The table below holds the mean nearest-neighbour distance, electron affinity, ionisation energy and band gap of 11 films with (11-20) faces that contain sulfur, obtained from r2SCAN calculations performed in the unnamed code.

```
crystal            crystal structure    film  mean nearest-neighbour distance (Å)  electron affinity (eV)  ionisation energy (eV)  band gap (eV)
ScTlS2(11-20)               P6_3/mmc   3.7 Å                                2.617                    3.08                    6.03            3.0
ZnS(11-20)                  wurtzite   7.7 Å                                2.269                    3.21                    6.47            3.3
CdHgTeS(11-20)                   R3m   8.7 Å                                2.560                    4.33                    5.62            1.3
Zn5Te3S2(11-20)                  R3m   4.1 Å                                2.381                    2.81                    5.90            3.1
Mg2Hg2SeS3(11-20)                R3m   8.4 Å                                2.443                    4.26                    6.26            2.0
Zn2SeS(11-20)                   P3m1   7.8 Å                                2.320                    3.34                    6.25            2.9
Zn4SeS3(11-20)                  P3m1   5.7 Å                                2.289                    3.23                    6.37            3.1
Hg2SeS(11-20)                   P3m1   8.5 Å                                2.511                    4.62                    5.68            1.1
ZnCdSeS(11-20)                   R3m  10.0 Å                                2.425                    4.01                    5.99            2.0
ZnBe3Te2S2(11-20)                R3m   3.8 Å                                2.167                    2.64                    6.24            3.6
MgZnSeS(11-20)                  P3m1  10.1 Å                                2.375                    3.20                    6.28            3.1
```

At the extremes of mean nearest-neighbour distance lie ScTlS2(11-20), with 2.617 Å, and ZnBe3Te2S2(11-20), with 2.167 Å. A larger band gap mostly goes with a smaller mean nearest-neighbour distance. ScTlS2(11-20) departs from this trend: its band gap of 3.0 eV exceeds the 2.0 eV of Mg2Hg2SeS3(11-20), yet its mean nearest-neighbour distance of 2.617 Å is larger than the 2.443 Å of Mg2Hg2SeS3(11-20).